Calculations with LDA in CP2K gave the maximum gap near the Fermi level and change in volume per atom of 14 point defects in crystals that contain phosphorus, which the table reports.

```
crystal     crystal structure                      defect  max. gap near the Fermi level (eV)  change in volume (%)
Ga4InP5                   R3m                      25% Zn                                 0.8                 −0.88
ZnAlPS                    R3m  Ga-doped, cell of 64 atoms                                 1.8                  0.12
B6P5N                      Cm                     6.67% S                                 1.1                 −0.15
Al4AsP3                    Pm   S-doped, cell of 32 atoms                                 1.6                 −0.10
CdGeP2                  I-42d                    12.5% In                                 0.7                  1.02
AlGa3P4                  P3m1                    8.33% Si                                 1.0                 −0.42
CdP2                   Pna2_1  Pb-doped, cell of 24 atoms                                 0.6                  3.43
Al2PBrCl2                P2/m  Zr-doped, cell of 24 atoms                                 1.3                  1.66
ZnGeP2                  I-42d  Ga-doped, cell of 40 atoms                                 1.1                  0.27
Al2Ga2AsP3               Amm2                    12.5% Cd                                 1.1                  1.12
Ga2AsP                  P-4m2                       5% Hg                                 0.8                  0.79
GaP               zinc blende                    6.25% Bi                                 1.1                  2.75
CdSiP2                  I-42d                      10% Ga                                 1.2                 −0.94
Al2Ga3As4P                R3m                     6.25% S                                 0.5                 −0.18
```

The maximum gap near the Fermi level and the change in volume per atom appear unrelated in these data.